The 10 crystals that contain molybdenum in the table below are compared by their densities of states near the Fermi level, which were computed with FLEUR at the WC level. The crystal structures used here had already been relaxed with PBEsol before these calculations were carried out. The mean atomic mass is included for comparison, and it is obtained from the chemical formula rather than from the calculations.

```
crystal	DOS within 0.2 eV of the Fermi level (states/eV per atom)	mean atomic mass (u)
TiCo6Mo (P-6m2)	0.914	62
W4Mo3 (I4mm)	0.796	146
HfMoSe4 (Cmmm)	0.756	98
WMo2N (P6_3/mmc)	0.687	97
WMo (CsCl type)	0.533	140
WMoN2 (P-6m2)	0.515	77
WMoC (I-4m2)	0.403	97
NiMoSi2 (P2_1)	0.396	53
MoSiC2 (R3m)	0.394	37
VMoSi3Ge (Amm2)	0.358	51
```

Of all the crystals in the table, TiCo6Mo has the highest density of states near the Fermi level at 0.914 states/eV per atom, while VMoSi3Ge has the lowest density of states near the Fermi level at 0.358 states/eV per atom. The mean atomic mass and the density of states near the Fermi level appear to be linked, since a higher mean atomic mass generally comes with a higher density of states near the Fermi level in this set. One exception can be seen when comparing WMo with TiCo6Mo. Although WMo has the higher mean atomic mass (140 u against 62 u), its density of states near the Fermi level of 0.533 states/eV per atom is lower than that of TiCo6Mo, which is 0.914 states/eV per atom. A mean density of states near the Fermi level of 0.383 states/eV per atom is found for the 3 crystals that contain silicon, against 0.658 states/eV per atom for all the others.